### Density, volume per atom and net spin moment per atom in a set of crystals that contain antimony

This table gathers calculated density, volume per atom and net spin moment per atom for 7 crystals that contain antimony. The calculations were done in VASP with PBEsol. The mean atomic mass in the table is not a result of the calculations. It follows directly from the formula.

| crystal | structure | mean atomic mass (u) | density (g/cm³) | volume per atom (Å³) | net moment per atom (μB) |
|---|---|---|---|---|---|
| GdAuSb2 | P4/nmm | 149.4 | 10.6 | 23.5 | 1.72 |
| MnReSb8 | P1 | 121.5 | 7.9 | 25.6 | 0.16 |
| FeNiSbBr | P3m1 | 79.1 | 7.6 | 17.4 | 0.51 |
| Mn4Co8PbSb3 | Pm-3m | 79.0 | 10.0 | 13.2 | 1.44 |
| CrNiSb | P-62m | 77.5 | 8.3 | 15.5 | 1.04 |
| Li2Fe2SbP | P4mm | 46.4 | 5.2 | 14.9 | 0.08 |
| MnSbO3 | R3m | 44.9 | 6.0 | 12.5 | 0.80 |

The volume per atom spans from 12.5 Å³ for MnSbO3 to 25.6 Å³ for MnReSb8. The volume per atom and the mean atomic mass mostly rise together here. MnReSb8 and GdAuSb2 go against this. Although MnReSb8 has the larger volume per atom of the two, 25.6 Å³ against 23.5 Å³, its mean atomic mass is lower, 121.5 u against 149.4 u. It is worth keeping in mind that such calculations cannot tell us whether each of these crystals can be made, and a few exist only on paper.